On the bulk modulus, Debye temperature, density of states near the Fermi level and longitudinal speed of sound of crystals that contain nitrogen

We consider here 10 crystals that contain nitrogen, whose bulk modulus, Debye temperature, density of states near the Fermi level and longitudinal speed of sound were computed with PW91 in SIESTA and are listed in the table that follows.

| crystal | bulk modulus (GPa) | elastic Debye temperature (K) | DOS within 0.2 eV of the Fermi level (states/eV per atom) | longitudinal speed of sound (km/s) |
|---|---|---|---|---|
| TiWCN (R3m) | 296 | 609.6 | 0.349 | 7.05 |
| HfN (rock salt) | 274 | 495.3 | 0.311 | 5.97 |
| MgHg2N2 (P-3m1) | 102 | 260.6 | 0.355 | 3.83 |
| WN (wurtzite) | 303 | 332.2 | 0.695 | 5.37 |
| WN (WC type) | 377 | 488.9 | 0.519 | 6.14 |
| ScV2BrN2 (P-6m2) | 147 | 468.6 | 0.756 | 6.50 |
| Ca3GeN (Pm-3m) | 57 | 419.3 | 0.753 | 5.98 |
| WN (NiAs type) | 379 | 576.1 | 0.409 | 6.55 |
| ZrN (rock salt) | 253 | 663.3 | 0.335 | 7.98 |
| TiN (rock salt) | 278 | 920.2 | 0.426 | 9.97 |

At 920.2 K, the Debye temperature of TiN is the highest in the table, whereas that of MgHg2N2, at 260.6 K, is the lowest. On the whole, crystals with a higher longitudinal speed of sound also have a higher Debye temperature, though the tendency is not without exceptions. The tendency does not hold for ScV2BrN2 and HfN. Although the longitudinal speed of sound of ScV2BrN2 is higher (6.50 km/s as against 5.97 km/s), its Debye temperature of 468.6 K is lower than the 495.3 K of HfN. In the series TiN 920.2 K, ZrN 663.3 K, HfN 495.3 K, only one element changes, moving down a group of the periodic table, and the Debye temperature falls at each step.